This file holds band gaps for 14 crystals of space group P6_3. The values come from HSE06@PBE calculations run in GPAW 26.7.0. The crystal structures were relaxed with PBEsol before these calculations. The mean atomic mass is given by the formula of each crystal. It is not a result of the calculations.

<table>
<tr><th>crystal</th><th>mean atomic mass (u)</th><th>band gap (eV)</th></tr>
<tr><td>Sn3N4</td><td>59</td><td>1.31</td></tr>
<tr><td>AgIO3</td><td>57</td><td>3.53</td></tr>
<tr><td>KGaSnO4</td><td>42</td><td>4.02</td></tr>
<tr><td>LiIO3</td><td>36</td><td>4.62</td></tr>
<tr><td>SnSiO4</td><td>35</td><td>4.91</td></tr>
<tr><td>KGaGeO4</td><td>35</td><td>5.01</td></tr>
<tr><td>LuH3O3</td><td>32</td><td>5.79</td></tr>
<tr><td>KGaSiO4</td><td>29</td><td>5.80</td></tr>
<tr><td>YH3O3</td><td>20</td><td>5.95</td></tr>
<tr><td>SiGeO4</td><td>27</td><td>6.28</td></tr>
<tr><td>KAlSiO4</td><td>23</td><td>6.33</td></tr>
<tr><td>SiCO4</td><td>17</td><td>8.04</td></tr>
<tr><td>RbNaBeF4</td><td>28</td><td>8.42</td></tr>
<tr><td>CsNaBeF4</td><td>34</td><td>8.50</td></tr>
</table>

Sorting by mean atomic mass roughly reverses the order by band gap. Crystals with a higher mean atomic mass mostly have a smaller band gap. CsNaBeF4 is an exception. Its mean atomic mass is higher than that of YH3O3 (34 u against 20 u). Yet its band gap is larger: 8.50 eV against 5.95 eV. The 3 crystals that contain tin have a mean band gap of 3.41 eV. The others have a mean of 6.21 eV.

These calculations do not show whether all of these crystals can be made. Some exist only on paper.